This table holds calculated change in volume per atom, density of states near the Fermi level and substitution energy for 14 yttrium-doped crystals. The method was PBE, and the program was VASP.

```
crystal   crystal structure                     defect  change in volume (%)  DOS within 0.4 eV of the Fermi level (states/eV per atom)  substitution energy (eV)
CaCuO2               P4/mmm  Y-doped, cell of 32 atoms                   0.3                                                        0.2                     -2.22
Ba3N               P6_3/mcm  Y-doped, cell of 24 atoms                  -3.0                                                        0.9                     -0.34
SrAl2Si2              P-3m1  Y-doped, cell of 30 atoms                  -2.3                                                        0.2                     -0.27
BaCaSi4                P2/m  Y-doped, cell of 24 atoms                  -3.8                                                        0.3                      0.07
LaC2                 I4/mmm  Y-doped, cell of 24 atoms                  -2.3                                                        0.3                      0.09
ZrNi2           cubic Laves  Y-doped, cell of 24 atoms                   1.2                                                        1.0                      0.13
SrAl4                I4/mmm  Y-doped, cell of 25 atoms                  -2.0                                                        0.3                      0.18
SrCa3Mg8               P3m1  Y-doped, cell of 36 atoms                  -0.8                                                        0.7                      0.20
La4Bi3                I-43d  Y-doped, cell of 28 atoms                  -0.9                                                        1.0                      0.34
ScHf3              P6_3/mmc  Y-doped, cell of 24 atoms                   1.2                                                        0.9                      0.51
Li                      bcc  Y-doped, cell of 54 atoms                   1.1                                                        0.5                      0.70
ZrWC                   P3m1  Y-doped, cell of 27 atoms                   1.0                                                        0.6                      1.44
HfNb3C4                R-3m  Y-doped, cell of 32 atoms                   1.3                                                        0.3                      1.56
HfIr3            Cu3Au type  Y-doped, cell of 32 atoms                   0.8                                                        0.8                      1.63
```

Of all entries, Y-doped HfIr3 has the highest substitution energy (1.63 eV) and Y-doped CaCuO2 the lowest (-2.22 eV). Broadly, change in volume per atom rises with substitution energy.

An exception is Y-doped LaC2. Its substitution energy, 0.09 eV, is higher than that of Y-doped CaCuO2, -2.22 eV, but its change in volume per atom, -2.3 %, is smaller than the 0.3 % of Y-doped CaCuO2. The tendency likewise fails for Y-doped HfIr3 against Y-doped ZrNi2: a higher substitution energy (1.63 eV against 0.13 eV) goes with a smaller change in volume per atom (0.8 % against 1.2 %). The substitution energy averages 1.23 eV among the 3 crystals that contain hafnium and 0.03 eV among the rest. Neutral defects only. Their energies are for atoms exchanged with the pure elements.